# Point defects in crystals that contain indium: calculated density of states near the Fermi level and change in volume per atom

The following table gives the density of states near the Fermi level and change in volume per atom of 17 point defects in crystals that contain indium, as calculated with r2SCAN in the unnamed plane-wave code.

| crystal | crystal structure | defect | DOS within 0.4 eV of the Fermi level (states/eV per atom) | change in volume (%) |
|---|---|---|---|---|
| In5Bi2P3 | I-4m2 | 10% Si | 0.110 | -2.40 |
| InSb | Cmcm | P-doped, cell of 24 atoms | 0.383 | -1.65 |
| InNi3 | Cu3Au type | Al-doped, cell of 32 atoms | 0.732 | -1.61 |
| In2Pt | antifluorite | 6.25% Ga | 0.401 | -1.20 |
| Sc9ZrIn2 | P4/mmm | 11.1% Hf | 1.218 | -1.15 |
| InNi3Sn2 | P6/mmm | Ga-doped, cell of 36 atoms | 0.413 | -0.84 |
| In | I4/mmm | 6.25% Gd | 0.451 | -0.76 |
| In2Ni3Se2 | R-3m | S-doped, cell of 28 atoms | 0.469 | -0.75 |
| Zr6In2Co | P-62m | 16.7% Mg | 1.085 | -0.12 |
| InPt7 | Fm-3m | Cd-doped, cell of 64 atoms | 1.099 | -0.10 |
| InAs | rock salt | 6.25% Si | 0.520 | 0.01 |
| Zr3HfIn6Au6 | I-42m | 16.7% Sn | 0.526 | 0.22 |
| Sr2InPd2 | C2/c | 12.5% Pb | 0.432 | 0.32 |
| Ti3In | P6_3/mmc | Zr-doped, cell of 24 atoms | 1.117 | 1.41 |
| ScGaInSb3 | I4mm | Zr-doped, cell of 30 atoms | 0.346 | 1.57 |
| Zr2InN | P6_3/mmc | P-doped, cell of 32 atoms | 0.398 | 2.91 |
| AlIn2AsN2 | Pm | 25% Se | 0.175 | 15.02 |

The change in volume per atom was largest for AlIn2AsN2 with 25% Se, at 15.02 %, and smallest for In5Bi2P3 with 10% Si, at -2.40 %. Within this set of crystals, the change in volume per atom and the density of states near the Fermi level showed no clear connection.